FLEUR MaX-R8.1 calculations at the LDA (VWN) level supplied the minimum direct gaps of the 10 crystals of space group R3m collected here. The atomic positions and cell shapes were taken from PBEsol relaxations done beforehand. One column stands apart: the mean atomic mass follows from the composition, not from the calculations. A calculation can describe a crystal without showing that it can be made. Some of the crystals here exist only on paper.

\begin{tabular}{lrr}
\hline
crystal & mean atomic mass (u) & minimum direct gap (eV) \\
\hline
GeSiC2 & 31.2 & 2.02 \\
MgZnTe2 & 86.2 & 1.18 \\
AlBPN & 20.7 & 1.61 \\
Y2ScInN4 & 49.2 & 1.41 \\
SiC & 20.0 & 3.20 \\
BaSrTi2O6 & 41.7 & 2.08 \\
Ge2TeSe & 88.0 & 0.44 \\
Al2AsP & 40.0 & 2.09 \\
Y2GaInN4 & 52.3 & 1.14 \\
InGaZnO4 & 44.8 & 1.19 \\
\hline
\end{tabular}

Crystals with a larger minimum direct gap tend to have a lower mean atomic mass. The rule does not hold for every pair. BaSrTi2O6 has a larger minimum direct gap than AlBPN (2.08 eV against 1.61 eV), yet a higher mean atomic mass (41.7 u against 20.7 u). Compare MgZnTe2 and InGaZnO4: nearly equal in minimum direct gap (1.18 eV and 1.19 eV), they differ clearly in mean atomic mass (86.2 u and 44.8 u).